# Table of maximum atomic spin moment, density of states near the Fermi level, distance to the site's neighbours and change in volume per atom for point defects in crystals that contain nickel

The maximum atomic spin moment, density of states near the Fermi level, distance to the site's neighbours and change in volume per atom given here for 6 point defects in crystals that contain nickel came from PBEsol calculations run in the unnamed code.

```json
[
  {"crystal": "Sc5Co4Ni", "crystal structure": "P4/mmm", "defect": "Zn-doped, cell of 40 atoms", "max. spin moment of an atom (μB)": 0.53, "DOS within 0.4 eV of the Fermi level (states/eV per atom)": 0.594, "mean distance to neighbours (Å)": 2.73, "change in volume (%)": 1.19},
  {"crystal": "FeNi", "crystal structure": "R-3m", "defect": "Zn-doped, cell of 32 atoms", "max. spin moment of an atom (μB)": 2.43, "DOS within 0.4 eV of the Fermi level (states/eV per atom)": 1.072, "mean distance to neighbours (Å)": 2.51, "change in volume (%)": 0.72},
  {"crystal": "NaNiO2", "crystal structure": "C2/m", "defect": "5.56% N", "max. spin moment of an atom (μB)": 0.71, "DOS within 0.4 eV of the Fermi level (states/eV per atom)": 0.319, "mean distance to neighbours (Å)": 1.85, "change in volume (%)": -0.40},
  {"crystal": "Al4Co3Ni2Ru3", "crystal structure": "P2/m", "defect": "16.7% Pd", "max. spin moment of an atom (μB)": 0.81, "DOS within 0.4 eV of the Fermi level (states/eV per atom)": 0.968, "mean distance to neighbours (Å)": 2.52, "change in volume (%)": 1.71},
  {"crystal": "AlNi7", "crystal structure": "Fm-3m", "defect": "Zn-doped, cell of 32 atoms", "max. spin moment of an atom (μB)": 0.47, "DOS within 0.4 eV of the Fermi level (states/eV per atom)": 1.285, "mean distance to neighbours (Å)": 2.47, "change in volume (%)": -0.05},
  {"crystal": "CaNi4O8", "crystal structure": "R-3m", "defect": "Co-doped, cell of 26 atoms", "max. spin moment of an atom (μB)": 1.31, "DOS within 0.4 eV of the Fermi level (states/eV per atom)": 0.606, "mean distance to neighbours (Å)": 1.88, "change in volume (%)": -1.57}
]
```

Across these crystals, the distance to the site's neighbours and the maximum atomic spin moment varied without any clear relation to each other. Zn-doped FeNi came out with the largest maximum atomic spin moment (2.43 μB), while Zn-doped AlNi7 had the smallest (0.47 μB). The distance to the site's neighbours was about the same for Zn-doped FeNi (2.51 Å) and Al4Co3Ni2Ru3 with 16.7% Pd (2.52 Å), while the maximum atomic spin moment was not: 2.43 μB for Zn-doped FeNi, 0.81 μB for Al4Co3Ni2Ru3 with 16.7% Pd.